The table below lists the formation energy, phonon-limited hole mobility at 300 K and mean nearest-neighbour distance of 10 crystals of space group R3m, calculated with r2SCAN in VASP. For the mobility, the bands were fitted to HSE06 in VASP, and the electron–phonon couplings come from a GGA in Quantum ESPRESSO. The mean atomic mass is not a result of the calculations but follows directly from the formula.

```
crystal   formation energy (eV/atom)  hole mobility at 300 K (cm²/(V s))  mean nearest-neighbour distance (Å)  mean atomic mass (u)
Ga2AsP                       −0.4803                               466.6                                 2.38                    61
AlCdSbSe                     −0.5391                               269.8                                 2.55                    85
SrSbH                        −0.6771                               217.1                                 2.14                    70
Ba2AuN                       −0.7097                                12.0                                 2.93                   121
BaSbH                        −0.7495                               179.6                                 2.19                    87
MgZnTe2                      −0.7909                                65.5                                 2.70                    86
ZnAlAsS                      −0.8063                               134.5                                 2.36                    50
BaPH                         −0.9132                                51.0                                 1.91                    56
MgZnSe2                      −1.1407                                33.5                                 2.48                    62
MgZnS2                       −1.3014                                20.8                                 2.36                    38
```

Among these crystals, the highest phonon-limited hole mobility at 300 K belongs to Ga2AsP, at 466.6 cm²/(V s), and the lowest to Ba2AuN, at 12.0 cm²/(V s). On the whole, the phonon-limited hole mobility at 300 K follows the formation energy, with a higher formation energy usually accompanied by a higher phonon-limited hole mobility at 300 K. Compared with ZnAlAsS, Ba2AuN has the higher formation energy (−0.7097 eV/atom against −0.8063 eV/atom), but its phonon-limited hole mobility at 300 K, 12.0 cm²/(V s), is lower than the 134.5 cm²/(V s) of ZnAlAsS. The 3 crystals that contain magnesium have a mean phonon-limited hole mobility at 300 K of 39.9 cm²/(V s), while the others average 190.1 cm²/(V s). For MgZnS2 20.8 cm²/(V s), MgZnSe2 33.5 cm²/(V s), MgZnTe2 65.5 cm²/(V s), which differ only in one element taken down a group, the phonon-limited hole mobility at 300 K grows at each step.